**Calculated elastic constant C12, elastic constant C44 and effective electron mass of crystals of three elements**

This table gives 6 crystals of three elements and their elastic constant C12, elastic constant C44 and effective electron mass. All values come from r2SCAN calculations run in GPAW.

| crystal | C12 (GPa) | C44 (GPa) | electron mass (mₑ) |
|---|---|---|---|
| GaAlAs2 (R3m) | 45.22 | 40.47 | 0.09 |
| CdZnS2 (P-4m2) | 36.24 | 34.30 | 0.17 |
| Cu2HgBr4 (I-42m) | 20.65 | 6.79 | 0.18 |
| Sr3AsBr3 (Pm-3m) | 9.13 | 14.43 | 0.41 |
| RbTlH2 (P4/mmm) | 4.98 | 3.61 | 0.23 |
| RbPbI3 (cubic perovskite) | 4.61 | 3.61 | 0.18 |

The table shows a tendency. The larger the effective electron mass, the lower the elastic constant C12, in most cases. The tendency does not hold for Sr3AsBr3 and RbPbI3. The effective electron mass of Sr3AsBr3 is larger: 0.41 mₑ against 0.18 mₑ. But its elastic constant C12 is higher: 9.13 GPa against 4.61 GPa.